## The volume per atom and density of crystals that contain tungsten

We calculated the volume per atom and density of 16 crystals that contain tungsten with LDA in VASP 6.6.1. The table reports the results.

```
crystal,structure,volume per atom (Å³),density (g/cm³)
WN,P6_3mc,9.9,16.63
Ta3WC4,Cmmm,10.6,15.10
Hf4TiWSi2O16,P-4m2,11.3,7.72
CaWO4,I4_1/a,12.3,6.50
TiAlWC,P-3m1,13.0,8.63
W2Si3Ge,I4_1md,13.6,10.67
ZrWO5,Amm2,14.0,6.02
VW,Cmmm,14.0,13.88
Al3Ru3W2,P-6m2,14.1,11.10
WP,Pnma,14.2,12.58
TaWMoAs2P,Cm,15.5,11.42
W5Mo3,R32,15.6,16.11
Nb2WMo3,P3m1,15.8,11.49
NbWMo,P-3m1,15.9,12.99
W2TeS3,P-6m2,18.8,8.72
ZrWS4,P-6m2,18.9,5.90
```

Among these crystals, ZrWS4 reaches the largest volume per atom. The crystal with the smallest volume per atom is WN. No clear trend links the density to the volume per atom here. The relation used throughout is simple. Density is the mean atomic mass divided by the volume per atom. The result in u/Å³ becomes g/cm³ when multiplied by 1.6605. The volume per atom hardly separates ZrWO5 (14.0 Å³) from Al3Ru3W2 (14.1 Å³). The density does, with 6.02 g/cm³ against 11.10 g/cm³.